# Results for crystals of space group Cm: maximum zone-centre phonon frequency without LO shift and formation energy

Below are calculated values of the maximum zone-centre phonon frequency without LO shift and formation energy for 6 crystals of space group Cm. The method is PBE+D3(BJ), and the program is VASP 6.6.1.

| crystal | max. phonon at Γ, no LO shift (cm⁻¹) | formation energy (eV/atom) |
|---|---|---|
| As4P3I3 | 353.57 | -0.066 |
| W3SeS5 | 423.03 | -0.879 |
| WMoSeS3 | 438.38 | -0.885 |
| P4SeS5 | 443.09 | -0.111 |
| WMo3S8 | 467.23 | -0.994 |
| MgSn3O4 | 565.06 | -1.486 |

Of all crystals in the table, As4P3I3 has the highest formation energy, at -0.066 eV/atom. The lowest formation energy belongs to MgSn3O4, at -1.486 eV/atom. As a tendency, the formation energy is lower in crystals whose maximum zone-centre phonon frequency without LO shift is higher. This does not hold for every pair. P4SeS5 does not fit the pattern when set beside W3SeS5. Its maximum zone-centre phonon frequency without LO shift is higher (443.09 cm⁻¹ against 423.03 cm⁻¹). Its formation energy is higher (-0.111 eV/atom against -0.879 eV/atom). WMoSeS3 and P4SeS5 have nearly the same maximum zone-centre phonon frequency without LO shift, 438.38 cm⁻¹ and 443.09 cm⁻¹. Their formation energy differs clearly, -0.885 eV/atom against -0.111 eV/atom.